Minimum direct gap and energy above the bulk across sheets that contain antimony

Logged here are 13 sheets that contain antimony with their minimum direct gap and energy above the bulk, computed at the rev-vdW-DF2 level using VASP.

```
crystal              form  minimum direct gap (eV)  energy above the bulk (J/m²)
Bi2Sb2Te5Se      3 layers                      0.3                           0.3
BiSb5Te7Se2      2 layers                      0.4                           0.3
BiSbSe3          2 layers                      0.4                           0.3
InSbTe2Se    single layer                      0.6                           0.3
SnBiSbSe4    single layer                      0.9                           0.3
In2BiSbTe6   single layer                      0.6                           0.3
BiSbTe3          3 layers                      0.3                           0.4
PbSb2Te4         2 layers                      0.4                           0.4
InSnSbTe4    single layer                      0.7                           0.4
Sb2TeSe2     single layer                      1.0                           0.4
CoSbS3           2 layers                      0.2                           0.4
SnSb2Te2S2   single layer                      0.5                           0.4
SnSb2Te2Se2  single layer                      0.5                           0.4
```

The largest minimum direct gap in the table belongs to Sb2TeSe2 (1.0 eV), and the smallest to CoSbS3 (0.2 eV). As far as this table goes, knowing the minimum direct gap of a crystal tells one little about its energy above the bulk.